# Table of bulk modulus, density, formation energy and shear modulus for crystals that contain gold

The table lists the bulk modulus, density, formation energy and shear modulus of 9 crystals that contain gold, as calculated with PET-OMat-S in UPET.

```
crystal,bulk modulus (GPa),density (g/cm³),formation energy (eV/atom),shear modulus (GPa)
In2AuSb3 (Imm2),40,6.4,-0.0009,4.06
CsKAu2 (P4/mmm),12,6.4,-0.3172,6.15
CuAuI2 (P3m1),35,6.8,-0.1331,10.78
AgAuSn2 (P-6m2),62,9.4,-0.0997,13.15
CoAuTe4 (P2_1/c),64,8.7,-0.1067,19.11
Li8Ga2Au4AsP (Pm),62,7.5,-0.5407,21.73
RbGa6Au4 (P-6m2),61,9.6,-0.2625,22.45
FeNi2Au (Pmma),159,11.8,0.0438,55.45
Mn3AuIrMo3 (Pm),243,12.6,0.0221,92.05
```

In most cases, the density is higher where the shear modulus is higher. An exception is formed by Li8Ga2Au4AsP and AgAuSn2: Li8Ga2Au4AsP has the higher shear modulus (21.73 GPa against 13.15 GPa), yet its density is lower (7.5 g/cm³ against 9.4 g/cm³).